The volume per atom and density of 9 crystals of four elements are tabulated below. I obtained them from calculations with r2SCAN+D3(BJ), carried out in VASP. Mean atomic mass is fixed by the formula, so it is not a result of these calculations.

| crystal | structure | volume per atom (Å³) | density (g/cm³) | mean atomic mass (u) |
|---|---|---|---|---|
| TaNbSb2C4 | P3m1 | 18.38 | 6.386 | 71 |
| Nb2Mo2Se3S5 | P3m1 | 19.55 | 5.484 | 65 |
| TaMoSe2S2 | P-6m2 | 19.93 | 6.929 | 83 |
| AlGa7As6P2 | R3 | 20.10 | 5.300 | 64 |
| TaBiP2Cl2 | P-6m2 | 21.06 | 6.869 | 87 |
| Pt4Te3Se4S | Pm | 21.91 | 9.544 | 126 |
| HfPt2TeSe5 | Cm | 23.71 | 8.490 | 121 |
| Zr2Hf3Te5S5 | P3m1 | 26.40 | 6.357 | 101 |
| Lu2Bi2AsCl | P3m1 | 28.21 | 8.617 | 146 |

I see a tendency for the mean atomic mass to follow the volume per atom: where the volume per atom is larger, the mean atomic mass is mostly higher too. I find that AlGa7As6P2 and TaNbSb2C4 break the tendency. AlGa7As6P2 has the larger volume per atom (20.10 Å³ to 18.38 Å³), while its mean atomic mass, 64 u, is lower than that of TaNbSb2C4, 71 u.

Calculations of this kind cannot tell me whether every crystal here can be made, and some are known only on paper.